# A survey of band gap and transverse speed of sound in crystals with the rock-salt structure

All entries in the table below, the band gap and transverse speed of sound of 9 crystals with the rock-salt structure, are results of calculations with rSCAN performed in GPAW.

```
crystal,band gap (eV),transverse speed of sound (km/s)
TlI,2.35,1.01
TlBr,2.39,1.01
TlCl,2.58,1.06
RbBr,4.83,1.47
BaTe,1.92,1.91
PbSe,0.59,1.92
BaSe,2.30,2.18
BaO,2.36,2.58
AlN,5.41,7.63
```

No clear connection between the band gap and the transverse speed of sound emerges from these data.